Effective hole mass and minimum direct gap of crystals that contain oxygen

Calculated effective hole mass and minimum direct gap are given for 9 crystals that contain oxygen. The calculations were done with LDA in SIESTA 5.4.2. For the structures, an earlier relaxation with r2SCAN was used. Unlike the other columns, the mean atomic mass is taken from the formula. No calculation is needed for it.

```
crystal           hole mass (mₑ)  mean atomic mass (u)  minimum direct gap (eV)
CaZrO3 (P4mm)                1.6                    36                    3.659
LiNbO3 (R3c)                 1.9                    30                    3.517
Sc2ZrPbO6 (R32)              2.9                    48                    2.299
Hf2TaIrO8 (Cmm2)             1.6                    72                    0.734
Na3SbO4 (P-43n)              3.1                    32                    2.324
Ta2Zn4O9 (P-3c1)             1.4                    51                    3.130
LiBiO2 (R-3m)                1.2                    62                    1.396
ZrHfTi2O8 (P2)               1.7                    41                    2.657
ZrTiPb2O6 (P4mm)             0.5                    65                    2.058
```

On the whole, the effective hole mass is smaller in crystals whose mean atomic mass is higher. The trend is not without exceptions. One exception is Sc2ZrPbO6 compared with CaZrO3: Sc2ZrPbO6 has the higher mean atomic mass of the two (48 u against 36 u), yet its effective hole mass is larger (2.9 mₑ against 1.6 mₑ). At the top of the range in effective hole mass stands Na3SbO4, with 3.1 mₑ. At the bottom stands ZrTiPb2O6, with 0.5 mₑ.